Using VASP at the PBEsol level, we calculated the band gap, mean nearest-neighbour distance and density of 10 crystals of space group Cm that contain oxygen. The table summarizes the results. The column of mean atomic mass is derived from the formula alone.

\begin{tabular}{lrrrr}
\hline
crystal & mean atomic mass (u) & band gap (eV) & mean nearest-neighbour distance (Å) & density (g/cm³) \\
\hline
Mg3Zn2SnO6 & 35 & 1.1 & 1.99 & 4.5 \\
HfSi2Ge4SnO16 & 37 & 2.1 & 1.87 & 6.4 \\
HfAl2MoO8 & 38 & 1.6 & 1.83 & 5.3 \\
Zn3In2GeO8 & 45 & 0.8 & 1.95 & 6.3 \\
Mg4GeSnSe4O4 & 48 & 0.4 & 2.06 & 3.8 \\
HfSnO4 & 60 & 2.6 & 1.99 & 7.0 \\
Ti2SnPb3O9 & 65 & 2.2 & 2.03 & 8.5 \\
Zr2SnPb3O9 & 71 & 3.0 & 2.11 & 8.3 \\
Hf2SnPb3O9 & 83 & 3.0 & 2.11 & 9.8 \\
Ag2HgSiTe2SeO & 99 & 0.3 & 2.24 & 6.3 \\
\hline
\end{tabular}

Crystals with a larger band gap tend to have a higher density as well. Compared with Ag2HgSiTe2SeO, Mg3Zn2SnO6 has a larger band gap, 1.1 eV against 0.3 eV, and nevertheless a lower density, 4.5 g/cm³ against 6.3 g/cm³. The mean band gap is 2.7 eV among the 3 crystals that contain lead and 1.3 eV among the others.